The table lists the Young's modulus, formation energy and band gap of 8 crystals that contain silicon, as calculated at the AM05 level with VASP 6.6.1.

```
crystal             Young's modulus (GPa)  formation energy (eV/atom)  band gap (eV)
W2MoSi6 (C222)                     404.81                      −0.507            0.0
NiSi2 (fluorite)                   146.66                      −0.476            0.0
SiC (zinc blende)                  434.65                      −0.261            1.2
NiSi2 (I4/mmm)                      59.46                      −0.122            0.0
SiGe (zinc blende)                 137.78                       0.016            0.5
SiGe (Pmc2_1)                      136.86                       0.020            0.5
SiGe (R-3m)                        136.42                       0.021            0.4
SiGe (wurtzite)                    136.03                       0.027            0.4
```

The highest Young's modulus in the table is found for SiC (434.65 GPa), and the lowest for NiSi2 (I4/mmm) (59.46 GPa). A higher Young's modulus is, in most cases, accompanied by a lower formation energy. SiGe (Pmc2_1) goes against this: its Young's modulus is higher than that of NiSi2 (I4/mmm) (136.86 GPa against 59.46 GPa), yet its formation energy is higher (0.020 eV/atom against −0.122 eV/atom).